Point defects in crystals that contain calcium compared by distance to the site's neighbours, change in volume per atom and density of states near the Fermi level

Below, distance to the site's neighbours, change in volume per atom and density of states near the Fermi level for 9 point defects in crystals that contain calcium. All of it was calculated in VASP at the PBE level.

| crystal | crystal structure | defect | mean distance to neighbours (Å) | change in volume (%) | DOS within 0.4 eV of the Fermi level (states/eV per atom) |
|---|---|---|---|---|---|
| CaMg4Hf | P-6m2 | 25% Y | 3.51 | −0.88 | 1.008 |
| CaN2 | I4/mmm | 10% C | 1.21 | 1.86 | 0.437 |
| CaGaN | P4/nmm | 25% Zn | 1.90 | −0.21 | 0.165 |
| CaPd2Ge2 | I4/mmm | 10% Ga | 2.54 | 0.17 | 0.506 |
| CaAl2 | cubic Laves | Sn-doped, cell of 24 atoms | 2.95 | 1.55 | 0.490 |
| Ca2LiMg | Heusler | Zr-doped, cell of 32 atoms | 3.20 | −3.05 | 0.938 |
| CaSi2 | CdI2 type | In-doped, cell of 27 atoms | 2.58 | 2.58 | 0.188 |
| CaAl2InAs | P3m1 | Zn-doped, cell of 30 atoms | 2.71 | −0.23 | 0.366 |
| Ca2ZnSi2Ge | Pmm2 | Mg-doped, cell of 24 atoms | 2.51 | 2.24 | 0.344 |

CaMg4Hf with 25% Y has the highest density of states near the Fermi level in the table, 1.008 states/eV per atom, while CaGaN with 25% Zn has the lowest, 0.165 states/eV per atom. As the distance to the site's neighbours goes up, the density of states near the Fermi level mostly goes up with it.

The trend fails for In-doped CaSi2 and CaN2 with 10% C. In-doped CaSi2 leads in distance to the site's neighbours, 2.58 Å to 1.21 Å, and yet its density of states near the Fermi level of 0.188 states/eV per atom is lower than the 0.437 states/eV per atom of CaN2 with 10% C. Zn-doped CaAl2InAs and CaPd2Ge2 with 10% Ga likewise go against the tendency. Although Zn-doped CaAl2InAs has a larger distance to the site's neighbours than CaPd2Ge2 with 10% Ga (2.71 Å and 2.54 Å), the density of states near the Fermi level of Zn-doped CaAl2InAs is lower (0.366 states/eV per atom and 0.506 states/eV per atom).